The table lists the mean nearest-neighbour distance and surface energy of 7 films with (10-10) faces, calculated at the PET-MAD-S 1.6 level with UPET.

| crystal | crystal structure | film | mean nearest-neighbour distance (Å) | surface energy (J/m²) |
|---|---|---|---|---|
| NbVC2(10-10) | R-3m | 5.3 Å | 1.961 | 3.4 |
| HfTi2N3(10-10) | P-3m1 | 10.7 Å | 2.054 | 2.8 |
| NbC(10-10) | NiAs type | 5.4 Å | 2.158 | 2.7 |
| MgAl2AgAu2(10-10) | P-3m1 | 11.6 Å | 2.636 | 1.2 |
| LiAg3(10-10) | P6_3/mmc | 9.8 Å | 2.786 | 0.9 |
| CdTe(10-10) | wurtzite | 15.9 Å | 2.799 | 0.2 |
| Sc2In(10-10) | P6_3/mmc | 13.0 Å | 2.962 | 1.4 |

Of all entries, Sc2In(10-10) shows the largest mean nearest-neighbour distance, 2.962 Å, whereas the mean nearest-neighbour distance of NbVC2(10-10), 1.961 Å, is the smallest. A larger mean nearest-neighbour distance is, for the most part, accompanied by a lower surface energy. This tendency is not without exceptions. Although Sc2In(10-10) has the larger mean nearest-neighbour distance (2.962 Å against 2.786 Å for LiAg3(10-10)), its surface energy of 1.4 J/m² is higher than that of LiAg3(10-10), 0.9 J/m².